## Results for single layers: band gap and ionisation energy

We calculated the band gap and ionisation energy of 8 single layers with LDA, running Quantum ESPRESSO, and the values are set out in the table below. The atomic positions and cells had been relaxed with PBEsol before the present calculations were made.

| crystal | band gap (eV) | ionisation energy (eV) |
|---|---|---|
| SnO | 3.0 | 5.70 |
| SnTe | 0.5 | 4.20 |
| GeO | 2.0 | 5.78 |
| MoS3 | 0.5 | 6.27 |
| GeSnSe2 | 1.0 | 4.60 |
| InTe | 1.6 | 5.67 |
| SiAs | 1.5 | 5.52 |
| Pt3TeSe3S2 | 1.4 | 5.91 |

The values of the ionisation energy spanned the range between SnTe, with 4.20 eV, and MoS3, with 6.27 eV. No clear relation between the band gap and the ionisation energy appeared in this table.